Mean nearest-neighbour distance, surface energy, ionisation energy and electron affinity, computed for films that contain yttrium

For 12 films that contain yttrium, this entry gives mean nearest-neighbour distance, surface energy, ionisation energy and electron affinity as obtained from r2SCAN calculations in VASP.

| crystal | crystal structure | film | mean nearest-neighbour distance (Å) | surface energy (J/m²) | ionisation energy (eV) | electron affinity (eV) |
|---|---|---|---|---|---|---|
| LaLuY2O6(010) | Cm | 5.5 Å | 2.164 | 1.55 | 4.1 | 1.3 |
| LuYO3(11-20) | P3m1 | 5.5 Å | 2.130 | 1.74 | 4.0 | 1.4 |
| YN(110) | rock salt | 6.9 Å | 2.232 | 2.23 | 2.9 | 1.7 |
| Y2Si2O7(010) | P2_1/c | 16.2 Å | 1.735 | 1.19 | 6.7 | 1.9 |
| YAlO3(11-20) | R-3c | 5.3 Å | 1.911 | 1.41 | 6.6 | 2.0 |
| YSc4N5(100) | I4/m | 3.6 Å | 2.109 | 1.69 | 3.6 | 2.4 |
| NaYS2(11-20) | R-3m | 8.0 Å | 2.662 | 0.92 | 5.2 | 2.4 |
| YSc2InN4(100) | I4/mmm | 11.6 Å | 2.261 | 1.08 | 3.9 | 2.5 |
| CsYHgSe3(110) | Cmcm | 4.1 Å | 2.755 | 0.45 | 5.1 | 2.8 |
| YSc5N6(010) | Cmmm | 6.8 Å | 2.251 | 1.52 | 3.9 | 3.2 |
| YAsO4(110) | I4_1/amd | 10.0 Å | 1.794 | 0.99 | 7.9 | 3.7 |
| YAs(001) | rock salt | 5.7 Å | 2.865 | 0.74 | 4.0 | 3.9 |

In most cases, a crystal whose electron affinity is larger has a lower surface energy. Against the trend, YSc5N6(010) combines a larger electron affinity than NaYS2(11-20) (3.2 eV versus 2.4 eV) with a higher surface energy (1.52 J/m² versus 0.92 J/m²). The electron affinity ranges from 1.3 eV for LaLuY2O6(010) to 3.9 eV for YAs(001).